I ran MACE-MPA-0 calculations in MACE for 16 crystals with the cubic Laves structure. The table gives their formation energy and volume per atom.

```
crystal  formation energy (eV/atom)  volume per atom (Å³)
LiAg2                         -0.09                20.304
NaAg2                         -0.11                22.006
TiCr2                         -0.11                13.546
TaV2                          -0.13                15.140
NbCo2                         -0.16                12.761
SrAl2                         -0.26                23.589
KBi2                          -0.28                36.828
RbBi2                         -0.28                38.125
ZrFe2                         -0.29                14.710
TiCo2                         -0.31                12.501
HfFe2                         -0.35                14.329
HfCo2                         -0.37                13.577
LuAl2                         -0.49                19.364
LaAl2                         -0.50                22.450
ZrIr2                         -0.68                17.051
LaIr2                         -0.72                19.408
```

Knowing the volume per atom of a crystal here tells you little about its formation energy. The volume per atom hardly differs between TiCr2 and HfCo2 (13.546 Å³ and 13.577 Å³). The formation energy does: -0.11 eV/atom for TiCr2, -0.37 eV/atom for HfCo2. For the 3 crystals that contain cobalt, I get a mean volume per atom of 12.946 Å³. The remaining ones give 21.296 Å³.